## Density of states near the Fermi level, work function, surface energy and mean nearest-neighbour distance of films that contain ruthenium

For 12 films that contain ruthenium, the density of states near the Fermi level, work function, surface energy and mean nearest-neighbour distance were calculated with PBEsol in VASP and collected in the table below.

```
crystal            crystal structure    film  DOS within 0.2 eV of the Fermi level (states/eV per atom)  work function (eV)  surface energy (J/m²)  mean nearest-neighbour distance (Å)
Ni3Ru(100)                      Pmmn   8.2 Å                                                      1.733               5.245                  2.330                                 2.46
RuP(100)                        Pnma   5.5 Å                                                      1.091               5.057                  2.537                                 2.30
NiRuGe2(110)                  P4/mmm   4.3 Å                                                      0.634               4.869                  1.051                                 2.50
RuWP2(010)                    Pmn2_1  17.4 Å                                                      0.607               4.855                  2.364                                 2.41
TaRu3(111)                Cu3Au type   4.5 Å                                                      1.170               4.833                  2.599                                 2.56
AlRu(110)                  CsCl type  12.7 Å                                                      0.922               4.798                  2.578                                 2.57
Al2NiAgRu(110)                  I4mm   6.3 Å                                                      0.533               4.727                  1.916                                 2.49
IrRu3(100)                      Imm2   6.7 Å                                                      1.302               4.642                  3.818                                 2.57
CoRuSi2Sb2(11-20)                R3m   8.3 Å                                                      0.554               4.603                  0.850                                 2.37
HfRu(110)                  CsCl type   6.8 Å                                                      0.641               4.500                  2.607                                 2.72
VRuSi(110)              half-Heusler   4.0 Å                                                      1.444               4.371                  2.158                                 2.32
Ba2RuO4(001)                  I4/mmm   6.7 Å                                                      0.600               2.051                  0.454                                 2.21
```

A higher surface energy tended to go with a larger mean nearest-neighbour distance in this table. RuP(100) and NiRuGe2(110) did not fit this. The surface energy of RuP(100) was higher (2.537 J/m² against 1.051 J/m²), but its mean nearest-neighbour distance, 2.30 Å, was smaller than the 2.50 Å of NiRuGe2(110). At the two ends of the range of surface energy stood IrRu3(100) with 3.818 J/m² and Ba2RuO4(001) with 0.454 J/m².